Below are calculated density of states near the Fermi level and defect formation energy for 10 point defects in crystals that contain gallium. Method: PBEsol, program: VASP.

| crystal | crystal structure | defect | DOS within 0.4 eV of the Fermi level (states/eV per atom) | defect formation energy (eV) |
|---|---|---|---|---|
| Ga2InB2Sb5 | R3m | Sb-on-B antisite (site 2 of 2), cell of 30 atoms | 0.19 | -0.553 |
| MnGa | P4/mmm | Ga-on-Mn antisite, cell of 32 atoms | 0.53 | 0.440 |
| AlGaMo6 | Pm-3 | Ga vacancy, cell of 31 atoms | 0.47 | 3.773 |
| GaInAsN | P3m1 | Ga interstitial, cell of 37 atoms | 0.08 | 2.026 |
| Al3Ga2 | Immm | Al-on-Ga antisite, cell of 35 atoms | 0.40 | 0.019 |
| Li2GaRh | F-43m | Li vacancy (next to 4 Ga and 4 Li), cell of 31 atoms | 0.33 | 1.225 |
| TiGa3 | I4/mmm | Ti-on-Ga antisite (site 2 of 2), cell of 36 atoms | 0.41 | -0.435 |
| LiGa2Cd | P2/m | Ga-on-Cd antisite (site 2 of 2), cell of 24 atoms | 0.35 | 0.045 |
| GaBi | zinc blende | Bi interstitial, cell of 33 atoms | 0.17 | 1.492 |
| GaInTe2 | R-3m | Ga vacancy, cell of 27 atoms | 0.37 | 0.205 |

The highest defect formation energy belongs to the Ga vacancy in AlGaMo6 (3.773 eV), the lowest to the Sb-on-B antisite in Ga2InB2Sb5 (-0.553 eV). Density of states near the Fermi level and defect formation energy show no clear connection in this set of crystals. All defects here are neutral. Their energies are for atoms exchanged with the pure elements.